### Density and formation energy of crystals that contain gallium

Calculated values of density and formation energy are given for 7 crystals that contain gallium. The calculations used PBE in GPAW 26.7.0. Unlike the other columns, the mean atomic mass comes from the formula alone. Not all of these crystals need be makeable, as calculations of this kind do not show that, and some exist only on paper.

```
crystal       structure  mean atomic mass (u)  density (g/cm³)  formation energy (eV/atom)
MnGa2S4             I-4                    46            3.401                      -0.662
Al2GaInSe6           R3                    71            5.207                      -0.597
GaInAs2              Cm                    84            5.219                      -0.287
LiGa3        Cu3Au type                    54            5.248                      -0.188
AlGa2In2Sb5        Imm2                   100            5.167                      -0.147
Ga2InSn3          I-4m2                   102            6.677                       0.079
MnGaNiSn          F-43m                    76            7.740                       0.168
```

MnGaNiSn has the highest formation energy (0.168 eV/atom), while MnGa2S4 has the lowest formation energy (-0.662 eV/atom). On the whole, the formation energy rises with the density. Compare GaInAs2 with AlGa2In2Sb5: the density is 5.219 g/cm³ against 5.167 g/cm³, so higher for GaInAs2, while the formation energy of GaInAs2 is lower, -0.287 eV/atom against -0.147 eV/atom. Compare Al2GaInSe6 and AlGa2In2Sb5: close in density (5.207 g/cm³, 5.167 g/cm³), they are well apart in formation energy (-0.597 eV/atom, -0.147 eV/atom).